The table lists the electron–phonon coupling constant and mean nearest-neighbour distance of 15 crystals that contain tungsten, calculated with PBEsol in the unnamed code.

| crystal | structure | electron–phonon coupling λ | mean nearest-neighbour distance (Å) |
|---|---|---|---|
| TaWSi4 | P4/mmm | 0.18 | 2.63 |
| Ti2WSi2 | P4/mbm | 0.25 | 2.46 |
| TaWMoP3 | R3 | 0.32 | 2.46 |
| TiAl2W3C2 | P3m1 | 0.39 | 2.27 |
| Ti2InW | P4/mmm | 0.43 | 2.76 |
| Ta2W | I4/mmm | 0.55 | 2.77 |
| HfNb2WN4 | P-6m2 | 0.55 | 2.17 |
| TiWC2 | P-4m2 | 0.58 | 2.01 |
| Al5RhW2 | P4/mmm | 0.62 | 2.69 |
| VWPC | R3m | 0.63 | 2.17 |
| TaNb2W | Heusler | 0.63 | 2.80 |
| VW2N3 | P-6m2 | 0.75 | 2.13 |
| V3W | P4/mmm | 0.81 | 2.61 |
| TiW | Fd-3m | 0.87 | 2.73 |
| TiNiWMo | F-43m | 0.96 | 2.65 |

For these crystals, the mean nearest-neighbour distance and the electron–phonon coupling constant appear unrelated. Of the crystals listed, TiNiWMo has the largest electron–phonon coupling constant (0.96) and TaWSi4 the smallest (0.18). For TaWSi4 and V3W, the mean nearest-neighbour distance is 2.63 Å and 2.61 Å, nearly the same, whereas the electron–phonon coupling constant is 0.18 and 0.81. Crystals that contain vanadium, 3 in this table, reach a mean electron–phonon coupling constant of 0.73. The remaining crystals have a mean of 0.53.

Not all of these crystals are necessarily accessible in practice. The calculations do not address this, and some structures are purely hypothetical.